We start with 9 crystals of four elements. Their Debye temperature, shear modulus and minimum optical phonon frequency were calculated with PET-OMat-S in UPET 0.3.1, and the table shows the results.

```
crystal       structure  elastic Debye temperature (K)  shear modulus (GPa)  min. optical phonon at Γ (cm⁻¹)
Ba2TiMoO6         Fm-3m                         522.24                89.20                            119.5
ZrTi2MnO6            R3                         515.83                59.07                            147.7
ZrHfGe2O8          P422                         499.18                76.42                            129.8
ZrHf2TaSi8         C222                         473.31                96.98                             92.5
TaCo4Ni2Mo         Amm2                         459.61               109.84                            108.9
Hf2CrWN2           P4mm                         451.16               136.70                             99.7
Ta3Ir4MoSi4          Pm                         367.26               103.99                             89.5
In2Ni3Pd3Sb2       Pmm2                         224.94                27.53                             44.7
Y2Pt2SiTe           R3m                         224.65                31.75                             48.5
```

A higher Debye temperature and a higher minimum optical phonon frequency tend to go together in these crystals, even if not every crystal fits the pattern. Ba2TiMoO6 and ZrTi2MnO6 are an example that does not fit. Although the Debye temperature of Ba2TiMoO6 is higher (522.24 K, versus 515.83 K for ZrTi2MnO6), its minimum optical phonon frequency is lower (119.5 cm⁻¹, versus 147.7 cm⁻¹). The mean Debye temperature is 512.42 K for the 3 crystals that contain oxygen and 366.82 K for all other crystals in the table. The Debye temperature ranges from 224.65 K for Y2Pt2SiTe up to 522.24 K for Ba2TiMoO6.